Calculated maximum atomic spin moments of crystals that contain iron

For 21 crystals that contain iron, the maximum atomic spin moments were calculated with PBEsol using Quantum ESPRESSO 7.5, and the results are collected below. The mean atomic mass is taken from the formulas. It is not an output of the calculations.

| crystal | mean atomic mass (u) | max. spin moment of an atom (μB) |
|---|---|---|
| FeHS2 (Cmcm) | 30 | 0.5 |
| Mg2FeBr6 (Fm-3m) | 65 | 0.6 |
| Fe2NF (R-3m) | 36 | 1.4 |
| Fe4B3 (C2/c) | 37 | 1.7 |
| Fe3Ni3C2 (C2) | 46 | 1.9 |
| FeAs (rock salt) | 65 | 2.2 |
| Fe2As (P4/nmm) | 62 | 2.2 |
| CaZrFe2O6 (R32) | 34 | 2.4 |
| FeNi2 (CdI2 type) | 58 | 2.5 |
| FeCoNi (I4mm) | 58 | 2.5 |
| Ba2FePbO6 (Fm-3m) | 63 | 2.6 |
| Fe3Co3Ni4Pd2 (Cm) | 66 | 2.6 |
| Fe9CoPdPt (Pm) | 72 | 2.8 |
| Fe4Co2NiPd (P4mm) | 63 | 2.8 |
| Fe3Co2Pd (P4/mmm) | 65 | 2.8 |
| Fe2CoPd2 (I4mm) | 77 | 2.8 |
| MnFe2Pt (P-6m2) | 90 | 2.9 |
| Fe7CoPt8 (Cmmm) | 126 | 3.0 |
| FeNiPdRh (Pmmm) | 81 | 3.1 |
| MnFeNi9Pt (Amm2) | 70 | 3.1 |
| MnFeCo3Pd3 (R-3m) | 76 | 3.3 |

A higher mean atomic mass mostly goes with a larger maximum atomic spin moment, though not in every case. Mg2FeBr6 runs against this trend: its mean atomic mass is higher than that of CaZrFe2O6 (65 u against 34 u), yet its maximum atomic spin moment is smaller (0.6 μB against 2.4 μB). The largest maximum atomic spin moment in the table belongs to MnFeCo3Pd3 (3.3 μB), the smallest maximum atomic spin moment to FeHS2 (0.5 μB). Grouping the crystals by whether they contain manganese gives a mean maximum atomic spin moment of 3.1 μB for the 3 that do and 2.2 μB for the others.